**Change in volume per atom, distance to the site's neighbours and substitution energy computed for iodine-doped crystals**

Below are the change in volume per atom, distance to the site's neighbours and substitution energy of 9 iodine-doped crystals. The calculations used SevenNet-l3i5+D3(BJ) as implemented in SevenNet 0.13.0.

| crystal | crystal structure | defect | change in volume (%) | mean distance to neighbours (Å) | substitution energy (eV) |
|---|---|---|---|---|---|
| NaAgBr2 | R-3m | I-doped, cell of 28 atoms | 1.516 | 3.03 | 0.40 |
| Se | P3_221 | I-doped, cell of 27 atoms | 1.133 | 3.01 | -0.28 |
| Mg3ZnTe4 | P-43m | I-doped, cell of 32 atoms | 0.352 | 2.98 | -0.33 |
| ZrHf3Se8 | P-3m1 | I-doped, cell of 36 atoms | 0.909 | 2.96 | -0.04 |
| Ga3InS4 | P3m1 | I-doped, cell of 32 atoms | 4.006 | 2.91 | 0.27 |
| HfTiCl8 | P2 | I-doped, cell of 30 atoms | 2.924 | 2.85 | 0.96 |
| Ga2CuAgTe2Se2 | C2 | I-doped, cell of 40 atoms | 0.533 | 2.77 | -0.18 |
| W4Te3Se5 | P3m1 | I-doped, cell of 36 atoms | 0.631 | 2.72 | 0.13 |
| H6C6Br3N | P2_1/m | I-doped, cell of 32 atoms | 1.734 | 2.13 | 0.24 |

I-doped NaAgBr2 has the largest distance to the site's neighbours in the table, 3.03 Å, and I-doped H6C6Br3N has the smallest distance to the site's neighbours, 2.13 Å. The substitution energy does not follow the distance to the site's neighbours in any clear way here. I-doped NaAgBr2 and I-doped Se have nearly the same distance to the site's neighbours, 3.03 Å and 3.01 Å, but clearly different substitution energies: 0.40 eV and -0.28 eV. The defects carry no charge. Atoms removed or added are exchanged with the pure elements.